Crystals of space group I4/mmm that contain boron: Drude plasma energy and lattice parameter a

Calculated quantities: Drude plasma energy and lattice parameter a. Set: 14 crystals of space group I4/mmm that contain boron. Method: PBEsol. Program: unnamed code.

\begin{tabular}{lrr}
\hline
crystal & Drude plasma energy (eV) & a (Å) \\
\hline
LaCo2B2 & 3.9 & 3.56 \\
Sc2BC2 & 4.0 & 3.30 \\
Li2YB2C & 4.0 & 3.53 \\
LaMo2B2 & 4.1 & 3.69 \\
LaRh2B2C & 4.4 & 3.85 \\
YNi2B2C & 4.6 & 3.50 \\
LaAu2B2 & 4.7 & 4.07 \\
LuNi2B2C & 4.7 & 3.43 \\
LaNi2B2C & 4.7 & 3.74 \\
Ag2BC2 & 4.7 & 3.08 \\
Pd2BC2 & 4.8 & 3.16 \\
LaPt2B2C & 4.9 & 3.85 \\
YAg2B2C & 5.0 & 3.73 \\
YB2 & 5.6 & 3.68 \\
\hline
\end{tabular}

In this set of crystals, Drude plasma energy shows no clear dependence on lattice parameter a. Whether each of these crystals can actually be made is not determined by such calculations. Some are known only on paper.